Calculated volume per atom and maximum atomic spin moment for crystals of space group P2/m that contain oxygen

Below are the volume per atom and maximum atomic spin moment of 16 crystals of space group P2/m that contain oxygen. None of these values is measured: each was calculated with PBEsol, using VASP.

```
crystal    volume per atom (Å³)  max. spin moment of an atom (μB)
TaFeSe2O2                15.647                             3.078
NbV3O8                   10.271                             1.401
HfV3O8                   10.356                             1.192
Li2CoGeO4                 8.803                             2.523
TaFeS2O2                 14.504                             2.510
HfTi2VO8                 10.690                             0.949
SrFeCuO3                 13.691                             2.578
SrLiFeO3                 12.742                             2.557
TiV3O8                    9.845                             1.132
TiCu3O4                  11.296                             0.498
Cr3MoO8                   9.770                             2.303
CoNiPd2O4                10.261                             0.586
TiTaV2O8                 10.489                             1.316
FeCoO2                    8.994                             3.433
CoNi3O4                   8.803                             2.293
V3WO8                    10.097                             1.337
```

No clear trend links the volume per atom to the maximum atomic spin moment in these results. At the top of the range for maximum atomic spin moment is FeCoO2, with 3.433 μB. At the bottom is TiCu3O4, with 0.498 μB. The mean maximum atomic spin moment is 2.831 μB among the 5 crystals that contain iron and 1.412 μB among the remainder.